The table lists minimum optical phonon frequency, elastic constant C44, bulk modulus and elastic constant C33 for 17 crystals of two elements. We compute all values with PET-OMat-S in UPET 0.3.1.

```
crystal,min. optical phonon at Γ (cm⁻¹),C44 (GPa),bulk modulus (GPa),C33 (GPa)
BaSn2 (P-3m1),84.77,23.81,29,34.49
Sn5Bi (R-3m),36.84,19.74,34,72.87
Ge3Pb (P3m1),21.85,21.00,44,88.95
In3Ag5 (P-3m1),12.90,5.71,57,76.17
Si5Ge (I-4m2),118.76,69.82,83,140.04
MnCo7 (P4/mmm),141.18,119.03,118,172.62
Co4Rh (I4/m),155.55,126.13,143,200.40
Al2Pt (I4/mmm),146.97,75.01,144,330.72
Co6Ir (R-3),131.97,78.84,161,346.60
TaAs (I4_1md),122.08,98.68,175,242.29
Co3Pd (P-3m1),24.73,62.93,177,302.70
FeNi9 (P-6m2),41.11,59.35,178,334.21
Ta6V7 (R-3m),70.29,52.54,182,274.88
Co7Ir (P-6m2),52.50,84.73,183,338.29
Ru2O3 (R-3c),182.61,128.76,218,227.63
VB2 (P6/mmm),457.44,210.87,275,478.93
Ru3W2 (R-3m),59.43,98.55,275,482.54
```

For the minimum optical phonon frequency, VB2 leads the table with 457.44 cm⁻¹, and In3Ag5 comes last with 12.90 cm⁻¹. The table shows the minimum optical phonon frequency mostly following the elastic constant C44: higher elastic constant C44, higher minimum optical phonon frequency. Compare TaAs with Al2Pt: the elastic constant C44 of TaAs is higher (98.68 GPa against 75.01 GPa), and still its minimum optical phonon frequency is lower, at 122.08 cm⁻¹ against 146.97 cm⁻¹.